# Maximum zone-centre phonon frequency without LO shift and Debye temperature for a set of crystals of space group Cm

Below are 13 crystals of space group Cm with their maximum zone-centre phonon frequency without LO shift and Debye temperature. The values come from calculations with PET-MAD-S 1.6, run in UPET 0.3.1.

<table>
<tr><th>crystal</th><th>max. phonon at Γ, no LO shift (cm⁻¹)</th><th>elastic Debye temperature (K)</th></tr>
<tr><td>VGaSb4Se10</td><td>342.98</td><td>161</td></tr>
<tr><td>Ge9C</td><td>602.22</td><td>364</td></tr>
<tr><td>Al2PN</td><td>673.73</td><td>695</td></tr>
<tr><td>Al2GaSbN2</td><td>695.47</td><td>494</td></tr>
<tr><td>Ta5NbN3</td><td>589.68</td><td>386</td></tr>
<tr><td>Ge4Sn3Te6Se</td><td>179.24</td><td>190</td></tr>
<tr><td>Sc4AsN3</td><td>590.70</td><td>347</td></tr>
<tr><td>MgIn2As</td><td>261.76</td><td>177</td></tr>
<tr><td>GaIn4BN6</td><td>763.77</td><td>499</td></tr>
<tr><td>Al8GaInP10</td><td>463.47</td><td>482</td></tr>
<tr><td>HfSi4C5</td><td>883.86</td><td>705</td></tr>
<tr><td>Mg2Cd3Te3Se2</td><td>282.25</td><td>181</td></tr>
<tr><td>Si3Ge4Pb</td><td>392.86</td><td>314</td></tr>
</table>

The Debye temperature ranges from 161 K for VGaSb4Se10 to 705 K for HfSi4C5. Crystals with a higher maximum zone-centre phonon frequency without LO shift mostly have a higher Debye temperature.

Compare VGaSb4Se10 and Ge4Sn3Te6Se. VGaSb4Se10 has a higher maximum zone-centre phonon frequency without LO shift, 342.98 cm⁻¹ against 179.24 cm⁻¹. Yet its Debye temperature is lower, 161 K against 190 K. The 3 crystals that contain selenium have a mean Debye temperature of 177 K. The others have a mean of 446 K.

Some of these crystals exist only on paper. Calculations of this kind do not show which ones can be made.